### Calculated elastic constant C11, maximum zone-centre phonon frequency without LO shift and elastic constant C12 of crystals that contain copper

We report the elastic constant C11, maximum zone-centre phonon frequency without LO shift and elastic constant C12 of 20 crystals that contain copper, calculated at the PET-OMAD-S level with UPET.

| crystal | structure | C11 (GPa) | max. phonon at Γ, no LO shift (cm⁻¹) | C12 (GPa) |
|---|---|---|---|---|
| AlCuAg | I4mm | 121 | 256.38 | 121.09 |
| YCuAs2 | P4/nmm | 172 | 217.03 | 62.90 |
| Cu3Au | Cu3Au type | 191 | 218.05 | 130.96 |
| Sr2CuWS6 | Fm-3m | 86 | 455.14 | 74.41 |
| Cs2ScCuCl6 | P-3m1 | 27 | 300.62 | 11.24 |
| Sr2CuWSe6 | Fm-3m | 70 | 267.56 | 62.55 |
| CuSnP2 | I-42d | 84 | 335.88 | 78.37 |
| Al6CuAg | P4/mmm | 124 | 318.67 | 70.38 |
| Mg3Cu3Bi4 | P-43m | 49 | 191.50 | 44.96 |
| ScCu2 | I4/mmm | 134 | 265.77 | 102.43 |
| CuIr | P4/mmm | 358 | 243.56 | 228.34 |
| CuBr | zinc blende | 61 | 142.33 | 50.91 |
| CuRu | WC type | 342 | 257.30 | 235.48 |
| TaCu | R-3m | 253 | 207.10 | 181.28 |
| AlCuIr2 | P4/mmm | 396 | 317.25 | 105.52 |
| Al4CuAg | P4/mmm | 163 | 329.72 | 24.75 |
| NiCu3 | Cu3Au type | 202 | 266.56 | 147.05 |
| Al4Cu | I4/mmm | 141 | 289.68 | 59.44 |
| Al2CoCu | Heusler | 179 | 324.79 | 140.72 |
| Cu3Pd | Cu3Au type | 203 | 244.31 | 145.87 |

Values of the maximum zone-centre phonon frequency without LO shift range from 142.33 cm⁻¹ for CuBr to 455.14 cm⁻¹ for Sr2CuWS6. The maximum zone-centre phonon frequency without LO shift and the elastic constant C12 do not appear to be related in any systematic way here. For AlCuAg and CuRu, the maximum zone-centre phonon frequency without LO shift differs only slightly (256.38 cm⁻¹ versus 257.30 cm⁻¹), while the elastic constant C12 differs clearly (121.09 GPa versus 235.48 GPa).